VASP was used with PBE+U to calculate the band gap on the k-point mesh, maximum atomic spin moment and volume per atom of the 15 crystals that contain oxygen tabulated below. A gap below 0.1 eV counts as zero.

| crystal | structure | gap on the k-point mesh (eV) | max. spin moment of an atom (μB) | volume per atom (Å³) |
|---|---|---|---|---|
| Ba3MnRhO6 | C2/c | 0.6 | 4.0 | 15.61 |
| SrV2MnO7 | P2_1 | 0.6 | 3.9 | 14.64 |
| BaCa2Co6O12 | P-6 | 1.2 | 3.0 | 11.11 |
| BaCa2V2O7 | Cmcm | 1.2 | 1.0 | 12.75 |
| V3Sn2O9 | Cc | 1.3 | 1.1 | 14.75 |
| Ba2EuGd4O9 | R3 | 1.5 | 6.8 | 17.71 |
| NaGd4FeO8 | Cmmm | 1.5 | 6.9 | 13.22 |
| Fe3Sb4O6F6 | I-43m | 1.6 | 3.8 | 15.65 |
| Cs4NiO3 | P-1 | 1.6 | 1.6 | 27.17 |
| SrCa3V2O9 | P-3m1 | 1.7 | 0.0 | 14.12 |
| KBaNiO3 | Cmce | 2.0 | 2.0 | 17.76 |
| Sc3VSiO9 | P6_3 | 2.3 | 0.0 | 11.19 |
| Mg2Fe2SiO7 | P-42_1m | 3.0 | 4.2 | 12.86 |
| KVPbO4 | Pnma | 3.3 | 0.0 | 17.30 |
| SrGd2Al2O7 | I4/mmm | 3.6 | 6.8 | 11.62 |

Across these entries, maximum atomic spin moment does not follow band gap on the k-point mesh in any obvious way. Averaged over the 3 entries that contain gadolinium, the maximum atomic spin moment is 6.8 μB, compared with 2.0 μB for the rest.

The calculations say nothing about whether all of these crystals can be made. Some have only ever been proposed in theory.